## Crystals of space group P3m1 that contain lead: mean nearest-neighbour distance, formation energy and density

Below are mean nearest-neighbour distance, formation energy and density of 8 crystals of space group P3m1 that contain lead. None of the values is measured. They were computed in the unnamed plane-wave code with PBEsol. Unlike the other columns, the mean atomic mass is taken from the formula.

| crystal | mean nearest-neighbour distance (Å) | mean atomic mass (u) | formation energy (eV/atom) | density (g/cm³) |
|---|---|---|---|---|
| SiPbC2 | 2.00 | 65 | 0.86 | 7.69 |
| GePbC2 | 2.07 | 76 | 1.06 | 8.45 |
| SnPbC2 | 2.21 | 87 | 1.11 | 8.52 |
| Si4Ge5Pb2C | 2.39 | 75 | 0.41 | 6.03 |
| V6Ge7Pb2C | 2.42 | 78 | 0.25 | 6.91 |
| GePb3C2 | 2.43 | 120 | 1.15 | 9.02 |
| Si5Ge5Pb2 | 2.43 | 76 | 0.19 | 5.27 |
| Pb6Te2Se3S | 3.07 | 147 | -0.48 | 8.29 |

Sorting by formation energy roughly sorts by density too. The crystals with a higher formation energy mostly show a higher density. Compare Si4Ge5Pb2C with Pb6Te2Se3S. The formation energy of Si4Ge5Pb2C is higher, at 0.41 eV/atom against -0.48 eV/atom. The density of Si4Ge5Pb2C is lower, at 6.03 g/cm³ against 8.29 g/cm³. This breaks the trend. The highest formation energy belongs to GePb3C2, at 1.15 eV/atom. The lowest belongs to Pb6Te2Se3S, at -0.48 eV/atom.